This table covers 13 crystals of space group R3m that contain carbon. It gives their bulk modulus, mean nearest-neighbour distance and Poisson's ratio, calculated with GFN1-xTB. The program was tblite.

| crystal | bulk modulus (GPa) | mean nearest-neighbour distance (Å) | Poisson's ratio |
|---|---|---|---|
| GeSnC12 | 337.87 | 1.607 | 0.274 |
| GeSnC8 | 281.16 | 1.642 | 0.318 |
| TiSi3C4 | 190.64 | 1.919 | 0.291 |
| TiSi4C5 | 192.27 | 1.923 | 0.282 |
| TiSi8SnC10 | 195.19 | 1.930 | 0.263 |
| Si4SnC5 | 199.72 | 1.934 | 0.246 |
| Si4PbC5 | 179.96 | 1.941 | 0.240 |
| NbSi3Ge3C | 43.80 | 2.151 | 0.344 |
| Ge3C | 93.40 | 2.175 | 0.360 |
| Si6SnC | 97.85 | 2.198 | 0.355 |
| Si3Ge3SnC | 90.77 | 2.207 | 0.366 |
| Ge5Sn2C | 70.92 | 2.351 | 0.351 |
| Si3Ge4Sn2C | 82.24 | 2.395 | 0.363 |

In most cases a larger mean nearest-neighbour distance goes with a higher Poisson's ratio. This is a tendency, not a law. Not every pair fits. For Si4PbC5 the mean nearest-neighbour distance is 1.941 Å and the Poisson's ratio is 0.240. For GeSnC8 they are 1.642 Å and 0.318. The Poisson's ratio of Si4PbC5 is lower, although its mean nearest-neighbour distance is larger. The tendency also fails for Si4SnC5 compared with TiSi3C4. Si4SnC5 has the larger mean nearest-neighbour distance (1.934 Å against 1.919 Å). Its Poisson's ratio is nevertheless lower (0.246 against 0.291). The mean Poisson's ratio is 0.339 for the 7 crystals that contain germanium, and 0.279 for the rest.